Exercise on crystals of space group P3m1: bulk modulus, minimum optical phonon frequency, estimated Vickers hardness and elastic constant C44

For this exercise we calculated the bulk modulus, minimum optical phonon frequency, estimated Vickers hardness and elastic constant C44 of 9 crystals of space group P3m1 with PBEsol, using VASP 6.6.1, and collected the results in the table.

| crystal | bulk modulus (GPa) | min. optical phonon at Γ (cm⁻¹) | estimated Vickers hardness (GPa) | C44 (GPa) |
|---|---|---|---|---|
| B3PN2 | 253.13 | 246.26 | 28.6 | 180 |
| B3P2N | 198.02 | 199.21 | 23.2 | 157 |
| AlGaIn4N6 | 149.26 | 51.09 | 9.7 | 54 |
| Al2GaIn3P6 | 74.99 | 37.13 | 5.8 | 34 |
| Ga2SbP | 62.98 | 47.82 | 5.5 | 30 |
| AlGa3SbP3 | 71.32 | 42.87 | 5.4 | 32 |
| Ga6Sb3As2P | 60.20 | 28.66 | 5.4 | 31 |
| Ga4B2Sb3As3 | 67.08 | 33.87 | 4.9 | 36 |
| In4SbAs3 | 51.12 | 27.45 | 3.5 | 20 |

Of the crystals in the table, B3PN2 has the highest bulk modulus, 253.13 GPa, and In4SbAs3 has the lowest, 51.12 GPa. Crystals with a higher elastic constant C44 mostly have a higher bulk modulus as well, although this is a tendency rather than a strict rule. Ga6Sb3As2P and Ga2SbP go against this. The elastic constant C44 is higher for Ga6Sb3As2P (31 GPa) than for Ga2SbP (30 GPa), whereas the bulk modulus of Ga6Sb3As2P, 60.20 GPa, is lower than that of Ga2SbP, 62.98 GPa.